Maximum gap near the Fermi level and maximum shift of a host atom of hydrogen interstitials

The maximum gap near the Fermi level and maximum shift of a host atom of 16 hydrogen interstitials were computed with PBE in VASP. The table collects the results.

```
crystal     crystal structure                                                                     defect  max. gap near the Fermi level (eV)  max. shift of a host atom (Å)
Al4InAs2P3                 Cm                                           H interstitial, cell of 31 atoms                                 0.8                          1.059
Al2GaP3                  Imm2                                           H interstitial, cell of 31 atoms                                 1.2                          0.912
MgZnO2                 Pmc2_1                                           H interstitial, cell of 33 atoms                                 1.9                          0.745
NaSbSeS                   R3m                                           H interstitial, cell of 29 atoms                                 0.9                          0.666
Si5GeC6                  P3m1                                           H interstitial, cell of 49 atoms                                 1.2                          0.616
Li2AlAgN2              Pmn2_1                                           H interstitial, cell of 25 atoms                                 0.6                          0.507
PbClF                  P4/nmm                                           H interstitial, cell of 25 atoms                                 3.5                          0.490
NaLiNb2O6                  R3                                           H interstitial, cell of 41 atoms                                 3.2                          0.453
GaP                      R-3m                                           H interstitial, cell of 29 atoms                                 1.0                          0.430
Al2GaN3                    Cm                                           H interstitial, cell of 25 atoms                                 2.4                          0.421
In2O3                    Ia-3                                           H interstitial, cell of 41 atoms                                 0.8                          0.373
Mg3ZnO4                P4/mmm  H interstitial, +1.6% biaxial strain in the (001) plane, cell of 33 atoms                                 1.5                          0.324
HfGeSn2O8                Cmm2                                           H interstitial, cell of 25 atoms                                 1.7                          0.318
TeO2                 P4_12_12                                           H interstitial, cell of 25 atoms                                 2.7                          0.312
GeSnO4                   Cmmm                                           H interstitial, cell of 25 atoms                                 0.8                          0.242
Y2GaInN4                P-42m                                           H interstitial, cell of 33 atoms                                 0.5                          0.233
```

At 1.059 Å, the maximum shift of a host atom of the H interstitial in Al4InAs2P3 is the largest in the set. The maximum shift of a host atom of the H interstitial in Y2GaInN4 is the smallest, at 0.233 Å. We find no clear link between the maximum gap near the Fermi level and the maximum shift of a host atom here. The 3 crystals that contain phosphorus have a mean maximum shift of a host atom of 0.800 Å. The others have a mean of 0.438 Å.